### Calculated density of states near the Fermi level, maximum atomic spin moment and work function for films that contain cobalt

The table below lists density of states near the Fermi level, maximum atomic spin moment and work function for 7 films that contain cobalt, all calculated with PBE in SIESTA. All geometries had been relaxed with PBEsol before this step.

| crystal | crystal structure | film | DOS within 0.2 eV of the Fermi level (states/eV per atom) | max. spin moment of an atom (μB) | work function (eV) |
|---|---|---|---|---|---|
| Co2NiCu(100) | I4/mmm | 6.9 Å | 1.3 | 1.9 | 4.444 |
| Co3Pd(110) | Pmmm | 8.3 Å | 1.0 | 1.8 | 4.820 |
| FeCo(10-10) | R-3m | 5.7 Å | 1.0 | 3.0 | 4.162 |
| Co3Au(111) | Cu3Au type | 6.3 Å | 0.8 | 1.8 | 4.790 |
| Fe2CoPd(110) | P4/mmm | 3.8 Å | 0.9 | 3.0 | 4.355 |
| FeCo2Ge(110) | Heusler | 4.0 Å | 0.9 | 3.0 | 4.448 |
| Co2Ni2Pt(11-20) | R3m | 6.4 Å | 1.4 | 2.0 | 4.245 |

The work function of Co3Pd(110) is largest in the table at 4.820 eV, while that of FeCo(10-10) is smallest at 4.162 eV. There is a general tendency for a larger maximum atomic spin moment to come with a smaller work function.

Not every pair follows it. For FeCo2Ge(110) the maximum atomic spin moment is 3.0 μB and for Co2Ni2Pt(11-20) it is 2.0 μB, but the work function of FeCo2Ge(110) (4.448 eV) is larger than that of Co2Ni2Pt(11-20) (4.245 eV). Mean work function: 4.322 eV for the 3 crystals that contain iron, 4.575 eV for all others.